# Crystals of space group R-3m: densities of states near the Fermi level

For 6 crystals of space group R-3m, the densities of states near the Fermi level given below were obtained from WC+SOC calculations carried out in FLEUR MaX-R8.1. Prior to these calculations, all structures were relaxed with PBEsol. The mean atomic mass is not a result of the calculations but follows directly from the chemical formula.

| crystal | DOS within 0.2 eV of the Fermi level (states/eV per atom) | mean atomic mass (u) |
|---|---|---|
| P | 0.2 | 31.0 |
| TaSiC2 | 0.3 | 58.3 |
| TiTaC2 | 0.3 | 63.2 |
| ZrTaC2 | 0.3 | 74.0 |
| In2AsP | 0.5 | 83.9 |
| Bi | 0.1 | 209.0 |

The highest density of states near the Fermi level in the table belongs to In2AsP (0.5 states/eV per atom), the lowest density of states near the Fermi level to Bi (0.1 states/eV per atom). The density of states near the Fermi level shows no systematic dependence on the mean atomic mass for these crystals.